**Summary of distance to the site's neighbours and maximum gap near the Fermi level for point defects in crystals that contain tungsten**

The following table gives the distance to the site's neighbours and maximum gap near the Fermi level of 17 point defects in crystals that contain tungsten, as calculated in the unnamed plane-wave code with rVV10.

```
crystal       crystal structure                      defect  mean distance to neighbours (Å)  max. gap near the Fermi level (eV)
W4Te3Se5                     Cm  Nb-doped, cell of 24 atoms                           2.6261                                0.71
WMoSe3S                  Pmn2_1   V-doped, cell of 24 atoms                           2.4990                                0.59
WMoO6                        Pm   V-doped, cell of 32 atoms                           1.8613                                1.07
WMoS4                     P-3m1  Nb-doped, cell of 36 atoms                           2.4756                                0.33
WMo3S8                    P-6m2   O-doped, cell of 36 atoms                           2.1049                                0.74
W2Se3S                     P3m1   P-doped, cell of 24 atoms                           2.4462                                0.52
W4Te7Se                      Cm  Sb-doped, cell of 24 atoms                           2.8064                                0.41
WMoSe2S2                     Pm   P-doped, cell of 24 atoms                           2.4428                                0.48
W3MoS8                    P-6m2   P-doped, cell of 36 atoms                           2.4421                                0.33
WMo3Te4Se4                 P3m1   S-doped, cell of 36 atoms                           2.4402                                0.41
WMoTe4                    P-6m2  Bi-doped, cell of 24 atoms                           2.9183                                0.55
WMoSe4                    P-6m2  Ga-doped, cell of 24 atoms                           2.6266                                0.43
W2Mo2Te5Se2S                 Cm  Sb-doped, cell of 24 atoms                           2.8125                                0.55
WMo3O12                      Pm                     4.17% P                           2.2371                                0.32
WTeSe                    P6_3mc  Cl-doped, cell of 24 atoms                           2.5792                                0.58
WMo3Te7Se                  P3m1                    4.76% Sb                           2.8109                                0.54
W2SeS3                     P3m1   P-doped, cell of 24 atoms                           2.4525                                0.71
```

No consistent pattern links the distance to the site's neighbours to the maximum gap near the Fermi level here. The distance to the site's neighbours of Nb-doped WMoS4 (2.4756 Å) is close to that of P-doped W2SeS3 (2.4525 Å), but the maximum gap near the Fermi level is clearly different, at 0.33 eV against 0.71 eV.